**Crystals that contain lithium and their calculated refractive index at 589 nm with excitons and exciton binding energy**

In a series of VASP 6.6.1 calculations with G0W0+BSE, the refractive index at 589 nm with excitons and exciton binding energy were determined for 8 crystals that contain lithium, and the table summarizes the outcome. The geometries entering the calculations had been obtained earlier by relaxation with r2SCAN. Unlike the other columns, the mean atomic mass was not calculated but derived from the formula of each crystal.

```
crystal,"refractive index at 589 nm, with excitons",binding energy of the lowest direct exciton (eV),mean atomic mass (u)
Li2HfF6 (P-31m),1.501,3.28,34.04
Li2ZrF6 (P-31m),1.521,3.25,24.34
LiAlO2 (I4_1/amd),1.717,0.73,16.48
LiN3 (C2/m),1.732,2.95,12.24
LiScO2 (I4_1/amd),1.949,0.56,20.97
LiYS2 (I-42d),2.114,0.60,39.99
LiTaO3 (R3c),2.265,0.56,47.18
LiAlS2 (P6_3/mmc),2.351,0.36,24.51
```

At the upper end of the exciton binding energy values stands Li2HfF6 with 3.28 eV, and at the lower end stands LiAlS2 with 0.36 eV. On the whole, the exciton binding energy is smaller where the refractive index at 589 nm with excitons is higher, even if not every pair of crystals follows this pattern. One pair that departs from this trend is LiN3 and LiAlO2. Although the refractive index at 589 nm with excitons of LiN3 is higher (1.732 compared with 1.717), its exciton binding energy of 2.95 eV is larger than the 0.73 eV found for LiAlO2. The mean exciton binding energy amounts to 0.62 eV among the 3 crystals that contain oxygen and to 2.09 eV among the remaining ones. For LiAlO2 the refractive index at 589 nm with excitons is 1.717 and for LiN3 it is 1.732, so the two hardly differ, yet the exciton binding energy amounts to 0.73 eV in the first case and 2.95 eV in the second.